The density of states near the Fermi level and formation energy shown below were not measured but calculated, with PBE in Quantum ESPRESSO 7.5, for 13 crystals that contain platinum.

<table>
<tr><th>crystal</th><th>structure</th><th>DOS within 0.2 eV of the Fermi level (states/eV per atom)</th><th>formation energy (eV/atom)</th></tr>
<tr><td>Cs2AuPtF6</td><td>Fm-3m</td><td>0.18</td><td>-1.699</td></tr>
<tr><td>ZrHfPt6B</td><td>P4mm</td><td>0.30</td><td>-0.869</td></tr>
<tr><td>PdPt2RuSi4</td><td>Pm</td><td>0.28</td><td>-0.656</td></tr>
<tr><td>PdPt3Si3Ge</td><td>Pm</td><td>0.26</td><td>-0.596</td></tr>
<tr><td>AlCu2Pt2</td><td>I4/mmm</td><td>0.22</td><td>-0.524</td></tr>
<tr><td>PdPtGe</td><td>Pm</td><td>0.24</td><td>-0.445</td></tr>
<tr><td>Ni3PtSi2Ge2</td><td>Pm</td><td>0.34</td><td>-0.434</td></tr>
<tr><td>CoPtSi2</td><td>P2_1</td><td>0.41</td><td>-0.426</td></tr>
<tr><td>PdPtSiGe</td><td>P2_1</td><td>0.27</td><td>-0.401</td></tr>
<tr><td>Pt2Mo</td><td>Immm</td><td>0.65</td><td>-0.376</td></tr>
<tr><td>Ni2PtSi4Ge</td><td>P2/m</td><td>0.36</td><td>-0.253</td></tr>
<tr><td>Ga2Cd3Pt3</td><td>Pmm2</td><td>0.34</td><td>-0.245</td></tr>
<tr><td>Pd2Pt3</td><td>R-3m</td><td>1.90</td><td>-0.026</td></tr>
</table>

There is a clear trend between the formation energy and the density of states near the Fermi level. On the whole, the crystals with a higher formation energy also show a higher density of states near the Fermi level. An exception can be found in PdPtGe and ZrHfPt6B. With -0.445 eV/atom, PdPtGe has a higher formation energy than ZrHfPt6B with -0.869 eV/atom, yet its density of states near the Fermi level (0.24 states/eV per atom) is lower than the density of states near the Fermi level of ZrHfPt6B (0.30 states/eV per atom). Another case worth looking at is Ga2Cd3Pt3, whose formation energy of -0.245 eV/atom is higher than the -0.426 eV/atom of CoPtSi2, while its density of states near the Fermi level of 0.34 states/eV per atom is nevertheless lower than the 0.41 states/eV per atom we find for CoPtSi2. Of all the crystals listed, Pd2Pt3 has the highest formation energy (-0.026 eV/atom) and Cs2AuPtF6 the lowest (-1.699 eV/atom).

We should add that calculations alone do not show whether all of these crystals can be made. Several of them are so far purely theoretical.